**Band gaps for a set of crystals that contain boron**

Calculations with PBEsol+D3(BJ) in GPAW 26.7.0 gave the band gaps of 15 crystals that contain boron, which are listed in the table. All crystal structures came from an earlier relaxation with PBEsol. The column of mean atomic mass was derived from the chemical formula alone and was not calculated.

```
crystal,structure,band gap (eV),mean atomic mass (u)
LiSiBO4,I-4,6.51,16
LiGeBO4,I-4,4.68,22
BN,zinc blende,4.34,12
AlBN2,P3m1,3.98,16
Al3GaB2N6,P31m,3.88,21
B6As,R-3m,2.62,20
B4SbP3,P-43m,0.80,32
B4Sb3P,P-43m,0.77,55
BSb,zinc blende,0.67,66
B3Sb2As,Imm2,0.62,58
Al2BAs2P,P3m1,0.61,41
B3Sb2P,P3m1,0.41,51
InBAsP,Pmm2,0.00,58
AlBSb2,P3m1,0.00,70
Al3GaB2Sb6,P31m,0.00,75
```

Where the mean atomic mass was higher, the band gap was mostly smaller. Not every pair followed it. BSb had a higher mean atomic mass than B3Sb2P (66 u against 51 u), but a band gap of 0.67 eV, which was larger than the 0.41 eV of B3Sb2P. The 7 crystals that contain antimony averaged 0.47 eV in band gap, while all other crystals averaged 3.33 eV. With PBEsol+D3(BJ), calculated band gaps usually came out smaller than measured values.